Computed net spin moments per atom for crystals that contain vanadium

For 11 crystals that contain vanadium, the table gives net spin moments per atom as calculated with r2SCAN in VASP. The crystal structures were relaxed beforehand with another method, PBE+U. The column of mean atomic mass follows from the formula alone.

```
crystal              mean atomic mass (u)  net moment per atom (μB)
VCr3Tl2O8 (R-3m)                       53                     0.859
Sr2VAlO5 (Ima2)                        37                     0.000
SrVGe3O9 (P-6c2)                       36                     0.000
V2Mn5SbO12 (C2/m)                      35                     1.200
V2GeO4 (I2_12_12_1)                    34                     0.000
K2V2NiO7 (P2)                          29                     0.167
Ca4VFeO8 (Cmmm)                        28                     0.000
V2FeP2O10 (P2_1/c)                     25                     0.400
V2S2O11 (C2/c)                         23                     0.000
Li2VMnF10 (P-1)                        22                     0.286
VB2O4F (P3_2)                          19                     0.250
```

Across the table, the mean atomic mass and the net spin moment per atom vary without a clear connection.